Calculated lattice parameter c and minimum optical phonon frequency are given for 9 crystals of space group Cm. The calculations used r2SCAN and were run in VASP 6.6.1.

```json
[
  {"crystal": "B3SbAsP", "c (Å)": 4.866, "min. optical phonon at Γ (cm⁻¹)": 155},
  {"crystal": "Al2InAsP2", "c (Å)": 5.682, "min. optical phonon at Γ (cm⁻¹)": 85},
  {"crystal": "Ga3SbAsP", "c (Å)": 5.747, "min. optical phonon at Γ (cm⁻¹)": 67},
  {"crystal": "Ga4As3P", "c (Å)": 6.848, "min. optical phonon at Γ (cm⁻¹)": 62},
  {"crystal": "Al4As3P", "c (Å)": 6.872, "min. optical phonon at Γ (cm⁻¹)": 81},
  {"crystal": "Al4Sb2AsP", "c (Å)": 7.192, "min. optical phonon at Γ (cm⁻¹)": 63},
  {"crystal": "In4As3P", "c (Å)": 7.418, "min. optical phonon at Γ (cm⁻¹)": 44},
  {"crystal": "HgCdSe2", "c (Å)": 7.539, "min. optical phonon at Γ (cm⁻¹)": 19},
  {"crystal": "AlGaIn2Sb3As", "c (Å)": 7.632, "min. optical phonon at Γ (cm⁻¹)": 41}
]
```

The minimum optical phonon frequency ranges from 19 cm⁻¹ for HgCdSe2 to 155 cm⁻¹ for B3SbAsP. There is a tendency for the minimum optical phonon frequency to be lower in crystals whose lattice parameter c is larger, with some exceptions. A counterexample is Al4As3P against Ga3SbAsP: its lattice parameter c is larger (6.872 Å against 5.747 Å), but its minimum optical phonon frequency of 81 cm⁻¹ is higher than the 67 cm⁻¹ of Ga3SbAsP. Along Al4As3P 81 cm⁻¹, Ga4As3P 62 cm⁻¹, In4As3P 44 cm⁻¹, the minimum optical phonon frequency drops from one member to the next.